Computed ionisation energy and minimum direct gap for films with (001) faces that contain germanium

Each of the 6 films with (001) faces that contain germanium below appears with its ionisation energy and minimum direct gap. The values come from calculations with LDA in CP2K 2026.2.

```
crystal        crystal structure             film  ionisation energy (eV)  minimum direct gap (eV)
GeSn(001)                   Pmma  6.2 Å, H-capped                   4.987                      0.9
Ge2Sn(001)                  C2/m  5.4 Å, H-capped                   4.744                      1.2
Ge(001)                  diamond  7.1 Å, H-capped                   4.732                      1.7
SiGe(001)                   Pmma  5.5 Å, H-capped                   5.045                      1.9
SiGeO4(001)               P2_1/c            9.3 Å                   7.458                      2.6
Al2Ge2O7(001)               C2/c            4.6 Å                   6.689                      3.5
```

On the whole, the ionisation energy grows with the minimum direct gap: where the minimum direct gap is larger, the ionisation energy is mostly higher too. One exception involves Ge(001) and GeSn(001). Although Ge(001) has the larger minimum direct gap, with 1.7 eV against 0.9 eV, its ionisation energy of 4.732 eV is lower than that of GeSn(001), 4.987 eV. Of all entries, Al2Ge2O7(001) shows the largest minimum direct gap (3.5 eV), while GeSn(001) shows the smallest (0.9 eV).